Fermi velocity, density of states near the Fermi level, maximum atomic spin moment and degree of spin polarisation near the Fermi level of elemental crystals

For each of 8 elemental crystals, the table shows the Fermi velocity, density of states near the Fermi level, maximum atomic spin moment and degree of spin polarisation near the Fermi level. These are calculated values (PBE, VASP).

| crystal | structure | mean Fermi velocity (×10⁵ m/s) | DOS within 0.2 eV of the Fermi level (states/eV per atom) | max. spin moment of an atom (μB) | degree of spin polarisation (%) |
|---|---|---|---|---|---|
| Ho | hcp | 0.852 | 5.1 | 3.48 | 64.34 |
| Co | P6_3/mmc | 3.199 | 0.9 | 1.65 | 67.41 |
| Tb | hcp | 0.832 | 6.0 | 5.72 | 68.48 |
| Co | I4/mmm | 3.436 | 1.3 | 1.75 | 78.79 |
| Nd | bcc | 1.314 | 6.4 | 3.38 | 81.02 |
| Sm | hcp | 0.691 | 7.0 | 5.72 | 82.29 |
| Sm | R-3m | 0.641 | 6.9 | 5.70 | 82.77 |
| Tm | hcp | 0.477 | 7.6 | 1.19 | 86.57 |

Sorting by Fermi velocity leaves the maximum atomic spin moment scattered without a visible pattern.